### Table of formation energy and maximum atomic spin moment, crystals that contain caesium

Here are formation energy and maximum atomic spin moment of 9 crystals that contain caesium. Every number comes from a PBE+U calculation in VASP.

\begin{tabular}{lrrr}
\hline
crystal & structure & formation energy (eV/atom) & max. spin moment of an atom (μB) \\
\hline
Cs4Mg3CoF12 & R-3m & -3.28 & 2.8 \\
CsK2MnF5 & P4/mbm & -2.88 & 4.6 \\
CsYCrO4 & Pbcm & -2.66 & 2.1 \\
CsGdMo2O8 & Pccm & -2.60 & 6.8 \\
CsCrSiO4 & Pnma & -2.56 & 2.9 \\
Cs2Ni3PbF12 & R-3m & -2.52 & 1.8 \\
Cs2CoC2O6 & Fdd2 & -1.94 & 2.7 \\
Cs2CrAg2O4 & C2/m & -1.12 & 3.0 \\
CsRb2EuBi4 & Cmcm & -0.31 & 6.8 \\
\hline
\end{tabular}

In this set, maximum atomic spin moment does not follow formation energy in any clear way. The formation energy of CsGdMo2O8 (-2.60 eV/atom) is close to that of CsCrSiO4 (-2.56 eV/atom). Their maximum atomic spin moment values, 6.8 μB and 2.9 μB, are not.

Not all of these crystals are necessarily makeable. The calculations don't address that, and some exist only on paper.